Survey of density of states near the Fermi level and mean nearest-neighbour distance in crystals that contain vanadium

Using GPAW with PBEsol, we computed the density of states near the Fermi level and mean nearest-neighbour distance for a set of 15 crystals that contain vanadium, listed in the table that follows. The column with the mean atomic mass needs no calculation, since it follows from the chemical formula.

```
crystal    structure  mean atomic mass (u)  DOS within 0.2 eV of the Fermi level (states/eV per atom)  mean nearest-neighbour distance (Å)
Zr2V3W4Mo       Cmm2                   117                                                      0.968                                 2.61
VCo2Pb       Heusler                    94                                                      1.111                                 2.61
TaVC            P3m1                    81                                                      0.392                                 2.08
VRu        CsCl type                    76                                                      1.561                                 2.58
V3InCu3Pd       P4mm                    71                                                      0.803                                 2.59
TaVSiC           R3m                    68                                                      0.895                                 2.21
VWN2            Amm2                    66                                                      0.479                                 2.10
VSe        rock salt                    65                                                      1.510                                 2.60
NbV2WSi4        Pmm2                    61                                                      0.583                                 2.55
NaLiV2Se4       P2/m                    56                                                      0.989                                 2.61
VMo3N4         P-3m1                    49                                                      0.423                                 2.12
VMoN2       P6_3/mmc                    44                                                      0.302                                 2.08
V4N            Pm-3m                    44                                                      1.243                                 2.11
NbVO4           Cmmm                    35                                                      0.553                                 1.98
Ti2VC3         P-3m1                    30                                                      0.337                                 2.11
```

The mean nearest-neighbour distance hardly separates VMo3N4 from V4N (2.12 Å against 2.11 Å), while the density of states near the Fermi level does, at 0.423 states/eV per atom and 1.243 states/eV per atom. Crystals with a larger mean nearest-neighbour distance mostly have a higher density of states near the Fermi level as well, though the trend is not strict. Compare V3InCu3Pd with V4N: the mean nearest-neighbour distance is larger for V3InCu3Pd (2.59 Å against 2.11 Å), while the density of states near the Fermi level is lower (0.803 states/eV per atom against 1.243 states/eV per atom). Zr2V3W4Mo does not follow the tendency either. Its mean nearest-neighbour distance of 2.61 Å is larger than the 2.58 Å of VRu, while its density of states near the Fermi level of 0.968 states/eV per atom is lower than that of VRu, which is 1.561 states/eV per atom.

These results don't show which of the crystals can be made in practice, and a few of them exist only on paper.